**Calculated values of elastic constant C44, elastic constant C33 and Poisson's ratio for crystals of space group I4/mcm**

The elastic constant C44, elastic constant C33 and Poisson's ratio shown in the table for 10 crystals of space group I4/mcm are not measured but computed, using SevenNet-0 as implemented in SevenNet. Unlike the other columns, the mean atomic mass is not computed from the calculations. It is fixed by the formula alone.

| crystal | C44 (GPa) | C33 (GPa) | Poisson's ratio | mean atomic mass (u) |
|---|---|---|---|---|
| KBa4P3O | 9.7 | 49 | 0.2970 | 77.5 |
| Cs3MgBr5 | 4.8 | 14 | 0.3008 | 91.4 |
| Ba3HfO5 | 26.1 | 105 | 0.3019 | 74.5 |
| Na2Zn | 7.8 | 40 | 0.3242 | 37.1 |
| SrS2 | 14.6 | 62 | 0.3411 | 50.6 |
| In2Co | 17.2 | 69 | 0.3568 | 96.2 |
| Ir3Ge | 53.6 | 355 | 0.4150 | 162.3 |
| Ta2Co | 38.0 | 309 | 0.4215 | 140.3 |
| Cd2Pd | 16.9 | 95 | 0.4238 | 110.4 |
| Hf2Co | 4.8 | 118 | 0.4569 | 138.6 |

If we order the crystals by elastic constant C33, we see that those with a higher elastic constant C33 mostly also have a higher mean atomic mass, though not in every case. A counterexample is provided by SrS2, whose elastic constant C33 of 62 GPa is higher than the 14 GPa of Cs3MgBr5, while its mean atomic mass (50.6 u) is nevertheless lower than the 91.4 u of Cs3MgBr5. The two ends of the table in elastic constant C33 are Ir3Ge, with 355 GPa, and Cs3MgBr5, with 14 GPa, the former having the highest elastic constant C33 and the latter the lowest elastic constant C33.